A table of crystals with the wurtzite structure with their minimum direct gap and lattice parameter c

Here are 14 crystals with the wurtzite structure. For each one the table gives the minimum direct gap and lattice parameter c. These are calculated values, from PBEsol+D3 runs in SIESTA 5.4.2.

```
crystal	minimum direct gap (eV)	c (Å)
AlN	4.324	4.983
SiC	3.835	5.061
BeTe	3.362	6.471
ZnS	2.612	6.138
MgTe	2.567	7.343
AlP	2.373	6.353
GaN	1.951	5.194
AlAs	1.850	6.597
AgI	1.540	7.178
ZnSe	1.536	6.522
CdS	1.360	6.638
CdTe	0.907	7.425
CdSe	0.789	6.934
GaAs	0.489	6.592
```

The largest lattice parameter c belongs to CdTe, with 7.425 Å. The smallest lattice parameter c belongs to AlN, with 4.983 Å. Here minimum direct gap and lattice parameter c mostly move in opposite directions. A larger minimum direct gap usually comes with a smaller lattice parameter c. Compare MgTe and ZnSe. MgTe has the larger minimum direct gap, 2.567 eV against 1.536 eV. But its lattice parameter c, 7.343 Å, is larger than the 6.522 Å of ZnSe. Likewise, compare AgI with GaAs. With 1.540 eV, AgI has the larger minimum direct gap, while GaAs has 0.489 eV. Still, the lattice parameter c of AgI is larger: 7.178 Å, whereas GaAs has 6.592 Å. 3 crystals in the table contain tellurium. Their mean lattice parameter c is 7.080 Å. The rest average 6.199 Å. The series CdS 6.638 Å, CdSe 6.934 Å, CdTe 7.425 Å changes one element at a time, down a single group. The lattice parameter c grows steadily along it.